**Calculated values of effective electron mass, effective hole mass and band gap for crystals of three elements**

We calculate the effective electron mass, effective hole mass and band gap of 11 crystals of three elements with PBE+D3(BJ) in PySCF 2.15.1, and the table below gives the results. Before these calculations, PBEsol relaxes all crystal structures. The column of mean atomic masses needs no calculation, since the formula fixes it.

```
crystal	structure	electron mass (mₑ)	hole mass (mₑ)	mean atomic mass (u)	band gap (eV)
In4AsP3	Cm	0.03	0.07	78.39	0.3
GaAl3As4	P-4m2	0.12	0.20	56.29	1.5
Al3GaSb4	P-4m2	0.14	0.14	79.71	0.8
Al4SbAs3	P-43m	0.16	0.21	56.81	0.8
Cs2IBr	P4/mmm	0.29	0.78	118.16	4.1
Cs2IBr	Pmmm	0.29	1.00	118.16	3.8
Sr4Te3S	Pm-3m	0.30	0.31	95.67	2.0
Al2AsP	R3m	0.32	0.28	39.96	1.4
Sr4TeS3	Pm-3m	0.37	0.40	71.78	2.4
Ba4SeS3	Pm-3m	0.39	0.46	90.56	2.1
AgAu3O2	R-3m	0.80	0.31	121.80	0.8
```

We see band gap and effective hole mass move together in most rows: a crystal with a larger band gap usually has a larger effective hole mass. The tendency does not hold for GaAl3As4 and AgAu3O2. Although GaAl3As4 has the larger band gap of the two, 1.5 eV against 0.8 eV, its effective hole mass of 0.20 mₑ is smaller than the 0.31 mₑ of AgAu3O2. The mean band gap comes to 1.0 eV for the 4 crystals that contain arsenic and to 2.3 eV for the others.